On the electron affinity and minimum direct gap of films with (11-20) faces

Calculated values of the electron affinity and minimum direct gap are given below for 12 films with (11-20) faces. They were obtained with PBEsol, using GPAW 26.7.0. The structures used here had previously been relaxed with LDA.

```
crystal          crystal structure                    film  electron affinity (eV)  minimum direct gap (eV)
GaInAsN(11-20)                 R3m                   7.1 Å                     4.2                     0.49
InCuPI(11-20)                  R3m                  18.6 Å                     3.9                     0.81
GaInN2(11-20)                 P3m1                  10.0 Å                     4.6                     0.83
ZnCdO2(11-20)                  R3m                   6.6 Å                     4.8                     0.90
GaInSb2(11-20)                 R3m                   8.9 Å                     3.8                     1.03
CdPbTeSe(11-20)                R3m                   8.5 Å                     3.8                     1.27
Al2AsP(11-20)                 P3m1                   9.8 Å                     4.0                     1.72
Cd2TeSe(11-20)                P3m1                   6.6 Å                     3.8                     1.76
Ga2AsP(11-20)                  R3m                   3.9 Å                     3.8                     1.91
CsICl2(11-20)                 R-3m                  12.0 Å                     3.6                     2.33
NaYF4(11-20)                     –   8 Å, Y at the surface                     1.2                     6.16
Na2YScF8(11-20)                  –  8 Å, Sc at the surface                     1.6                     6.55
```

The minimum direct gap and the electron affinity are broadly related in the opposite sense, a larger minimum direct gap usually going with a smaller electron affinity. Comparison of ZnCdO2(11-20) with GaInAsN(11-20) shows a departure from this pattern. The minimum direct gap of ZnCdO2(11-20) is larger (0.90 eV compared with 0.49 eV), whereas its electron affinity is larger (4.8 eV compared with 4.2 eV). Another deviation is observed for Al2AsP(11-20) and GaInSb2(11-20). Of the two, the larger minimum direct gap belongs to Al2AsP(11-20), at 1.72 eV against 1.03 eV, whereas the electron affinity of Al2AsP(11-20) is larger, at 4.0 eV against 3.8 eV. At one end of the range lies ZnCdO2(11-20), with an electron affinity of 4.8 eV, and at the other end lies NaYF4(11-20), with an electron affinity of 1.2 eV.